Crystals of three elements: Fermi velocity and density of states near the Fermi level

For 13 crystals of three elements, the Fermi velocity and density of states near the Fermi level below were calculated with rVV10 in VASP 6.6.1. The structures were relaxed beforehand with PBE. No calculation enters the mean atomic mass, which follows from the formula.

| crystal | mean Fermi velocity (×10⁵ m/s) | DOS within 0.2 eV of the Fermi level (states/eV per atom) | mean atomic mass (u) |
|---|---|---|---|
| Hf2NiRu (Heusler) | 3.84 | 0.781 | 129 |
| HgSbSe2 (R-3m) | 6.67 | 0.516 | 120 |
| YHfRu2 (P4/mmm) | 6.91 | 0.407 | 117 |
| Zn2PdPt (P4/mmm) | 7.83 | 0.322 | 108 |
| HgSbS2 (R-3m) | 6.08 | 0.514 | 97 |
| HfTaC2 (R3m) | 5.07 | 0.351 | 96 |
| CoNiSn2 (Pmm2) | 3.06 | 0.577 | 89 |
| HgSbO2 (R-3m) | 2.52 | 0.552 | 89 |
| Zn2FePd (P4/mmm) | 4.57 | 0.502 | 73 |
| TaVC2 (P4/mmm) | 5.08 | 0.517 | 64 |
| TiTaC2 (R3m) | 4.81 | 0.358 | 63 |
| Ti2AlGa (P4/mmm) | 3.48 | 0.821 | 48 |
| ZrTiN2 (P4/mmm) | 6.86 | 0.443 | 42 |

The density of states near the Fermi level is highest for Ti2AlGa (0.821 states/eV per atom) and lowest for Zn2PdPt (0.322 states/eV per atom). Density of states near the Fermi level and Fermi velocity mostly move in opposite directions here. HgSbSe2 runs against this: its density of states near the Fermi level is higher than that of TiTaC2 (0.516 states/eV per atom against 0.358 states/eV per atom), but its Fermi velocity is higher (6.67 ×10⁵ m/s against 4.81 ×10⁵ m/s).